The table below lists the calculated net spin moments per atom of 12 crystals of three elements, obtained with r2SCAN in Quantum ESPRESSO 7.5. The geometries were taken from an earlier relaxation carried out with PBE. Only the mean atomic mass is not computed here. It is fixed by the formula of each crystal.

| crystal | net moment per atom (μB) | mean atomic mass (u) |
|---|---|---|
| Co10NiCu (P3m1) | 1.5 | 59 |
| CrFeN2 (P3m1) | 1.4 | 34 |
| MnFePt6 (P4/mmm) | 1.2 | 160 |
| Cs2MnS2 (Ibam) | 1.0 | 77 |
| FeNi9Pt2 (P4/mmm) | 0.9 | 81 |
| ZnCo3F8 (P2/m) | 0.8 | 33 |
| Ca3Mn2O7 (Cmcm) | 0.5 | 29 |
| CdNiS2 (P3m1) | 0.4 | 59 |
| BaVS3 (P6_3/mmc) | 0.2 | 57 |
| MnCoNi2 (Pmmm) | 0.0 | 58 |
| Mn2ZnAu (P4/mmm) | 0.0 | 93 |
| Mn2PCl (R-3m) | 0.0 | 44 |

Taken as a group, the 3 crystals that contain iron show a mean net spin moment per atom of 1.2 μB. For the remaining crystals the mean is 0.5 μB. Within this table, the mean atomic mass and the net spin moment per atom show no clear relation to each other.